## Calculated band gap on the k-point mesh and maximum atomic spin moment of crystals that contain oxygen

The table lists band gap on the k-point mesh and maximum atomic spin moment for 9 crystals that contain oxygen, calculated with r2SCAN in VASP. The crystal structures were relaxed beforehand with PBE+U. Gaps under 0.1 eV are given as zero.

| crystal | structure | gap on the k-point mesh (eV) | max. spin moment of an atom (μB) |
|---|---|---|---|
| Sr2CoB6O12 | R-3 | 1.85 | 2.7 |
| BaMnP2O8 | P-3m1 | 1.52 | 2.9 |
| MnInFeO4 | Imma | 0.94 | 4.4 |
| NaV2CrO6 | Cmm2 | 0.37 | 3.0 |
| FeNi2ReO6 | R3 | 0.17 | 4.0 |
| InCo7O12 | Im-3 | 0.16 | 1.9 |
| K3VSi2O7 | Cmcm | 0.00 | 1.9 |
| SrNi2O3 | Pmmn | 0.00 | 0.8 |
| V3Ag2PtO8 | Cmc2_1 | 0.00 | 1.8 |

A larger maximum atomic spin moment mostly goes with a larger band gap on the k-point mesh in this set. The tendency does not hold in every case. Compare FeNi2ReO6 and Sr2CoB6O12: the former has the larger maximum atomic spin moment (4.0 μB against 2.7 μB), but its band gap on the k-point mesh is smaller (0.17 eV against 1.85 eV). Among the 3 crystals that contain vanadium, the band gap on the k-point mesh averages 0.12 eV. The other crystals average 0.77 eV.